The table gives minimum direct gaps for 9 crystals that contain nitrogen, calculated with HSE06 in VASP 6.6.1. Before these calculations, each structure was relaxed using PBEsol. The column of mean atomic mass needs no calculation, only the formula.

| crystal | mean atomic mass (u) | minimum direct gap (eV) |
|---|---|---|
| InB3N4 (P-43m) | 25.41 | 4.66 |
| MgCdNF (P3m1) | 42.43 | 0.26 |
| ScAl3B2N6 (P1) | 19.30 | 4.02 |
| Ge3N4 (Fd-3m) | 39.13 | 3.48 |
| ScAlN2 (Pmmn) | 24.99 | 2.05 |
| Sc5AlN6 (P31m) | 27.98 | 1.72 |
| HfNF (half-Heusler) | 70.50 | 5.58 |
| Sc4AlN5 (Immm) | 27.68 | 1.86 |
| Li3N (P6/mmm) | 8.71 | 2.27 |

In this set, the mean atomic mass does not follow the minimum direct gap in any clear way.